### Crystals of space group R3 compared by band gaps

Take 11 crystals of space group R3. Their band gaps, as listed below, were obtained from optB86b-vdW calculations in VASP. The structures were relaxed beforehand. That was done with PBE. The mean atomic mass is not a calculated result. It follows directly from the formula.

\begin{tabular}{lrr}
\hline
crystal & mean atomic mass (u) & band gap (eV) \\
\hline
Pd4Se5S3 & 76.39 & 0.000 \\
Nb2Ag2Se3O3 & 68.65 & 0.000 \\
MnBiO3 & 62.38 & 0.311 \\
HfZn2PbO6 & 61.24 & 1.445 \\
Pd4SeS7 & 60.76 & 0.000 \\
HfZn2SnO6 & 52.40 & 2.530 \\
GaIn3O6 & 51.02 & 1.192 \\
AlIn3O6 & 46.74 & 1.628 \\
LaSc2GaO6 & 39.45 & 4.273 \\
Li2TaNbO6 & 38.37 & 3.501 \\
AlGa3O6 & 33.21 & 3.046 \\
\hline
\end{tabular}

Now compare the mean atomic mass with the band gap. Crystals whose mean atomic mass is higher mostly have a smaller band gap. This is a tendency, not a strict rule. Compare MnBiO3 with Pd4SeS7. The mean atomic mass is 62.38 u for MnBiO3 and 60.76 u for Pd4SeS7. The band gap is 0.311 eV for MnBiO3 and 0.000 eV for Pd4SeS7. So here the trend breaks, since the band gap of MnBiO3 is larger. Group the crystals. The 3 that contain selenium have a mean band gap of 0.000 eV. The remaining ones have a mean of 2.241 eV.